The table lists the effective electron mass and band gap of 7 crystals of space group P-42m, calculated with mBJ in VASP. These calculations start from structures that had already been relaxed with PBE. No calculation is needed for the mean atomic mass, which is determined by the formula.

```
crystal    electron mass (mₑ)  mean atomic mass (u)  band gap (eV)
In4SbAsP2                0.05                    90           0.44
ZrHf2SnO8                1.88                    58           5.21
Al6GaBAs8                0.21                    53           1.41
MgZn2SnO4                0.62                    42           1.49
Li3PSe2S2                1.45                    34           2.66
Al6GaBP8                 0.27                    31           2.06
Al6GaBN8                 0.44                    22           4.66
```

- As a rule, though not always, a larger band gap comes with a larger effective electron mass.
- The tendency does not hold for Al6GaBP8 and MgZn2SnO4. Although Al6GaBP8 has a larger band gap (2.06 eV, against 1.49 eV for MgZn2SnO4), its effective electron mass of 0.27 mₑ is smaller than the 0.62 mₑ of MgZn2SnO4.
- Splitting the table, the 3 crystals that contain boron give a mean effective electron mass of 0.31 mₑ, while the others give 1.00 mₑ.